# Computed bulk modulus and minimum direct gap for crystals of space group R-3m

For 10 crystals of space group R-3m, the bulk modulus and minimum direct gap were calculated with HSE06 in the unnamed code. The values are collected in the following table. Unlike the other columns, the mean atomic mass is obtained from the formula rather than from the calculations.

| crystal | bulk modulus (GPa) | mean atomic mass (u) | minimum direct gap (eV) |
|---|---|---|---|
| Ca3MgC4N8 | 78 | 19.0 | 5.25 |
| ScSiO | 124 | 29.7 | 1.51 |
| MgSn3C4N8 | 70 | 33.8 | 2.74 |
| CuScO2 | 147 | 35.1 | 3.68 |
| YCuO2 | 125 | 46.1 | 4.03 |
| ScAgO2 | 133 | 46.2 | 4.16 |
| AlGaAg2O4 | 163 | 47.1 | 3.86 |
| GaAgO2 | 156 | 52.4 | 3.45 |
| ScAuO2 | 148 | 68.5 | 2.95 |
| AlGaAu2O4 | 185 | 69.3 | 2.62 |

Of all entries, AlGaAu2O4 shows the highest bulk modulus and MgSn3C4N8 the lowest, with values of 185 GPa and 70 GPa. In general, a higher bulk modulus goes with a higher mean atomic mass, although the trend is not strict. One counterexample is AlGaAg2O4, whose bulk modulus of 163 GPa is higher than that of ScAuO2 (148 GPa). Its mean atomic mass of 47.1 u is nevertheless lower than the 68.5 u found for ScAuO2.